### Notes on mean nearest-neighbour distance and formation energy in crystals that contain tantalum

Table of mean nearest-neighbour distance and formation energy, calculated with MACE-MPA-0 in MACE 0.3.16, covering 10 crystals that contain tantalum.

| crystal | structure | mean nearest-neighbour distance (Å) | formation energy (eV/atom) |
|---|---|---|---|
| KTaO3 | Cmcm | 2.043 | -2.6442 |
| Ta3Nb | Fm-3m | 2.873 | -0.0036 |
| Li2TaNbO6 | P4/mmm | 2.115 | -2.5990 |
| TaSi3Ge4 | P-4m2 | 2.423 | 0.3007 |
| Ta3W2N5 | Amm2 | 2.190 | -0.7358 |
| TaNO | C2/m | 1.959 | -2.0376 |
| TaNb5 | F-43m | 2.870 | 0.1974 |
| Ta2CN | Pmm2 | 2.248 | -0.6788 |
| TiTaO4 | R-3m | 2.104 | -2.8264 |
| Ta8C3N5 | Pmmm | 2.181 | -0.8373 |

TaSi3Ge4 has the highest formation energy, at 0.3007 eV/atom. TiTaO4 has the lowest, at -2.8264 eV/atom. In crystals whose mean nearest-neighbour distance is larger, the formation energy is mostly higher.

Compare Ta3Nb with TaSi3Ge4: Ta3Nb has the larger mean nearest-neighbour distance (2.873 Å against 2.423 Å) but the lower formation energy (-0.0036 eV/atom against 0.3007 eV/atom). TiTaO4 and TaNO also go against the trend. TiTaO4 has the larger mean nearest-neighbour distance (2.104 Å against 1.959 Å), yet its formation energy is lower (-2.8264 eV/atom against -2.0376 eV/atom).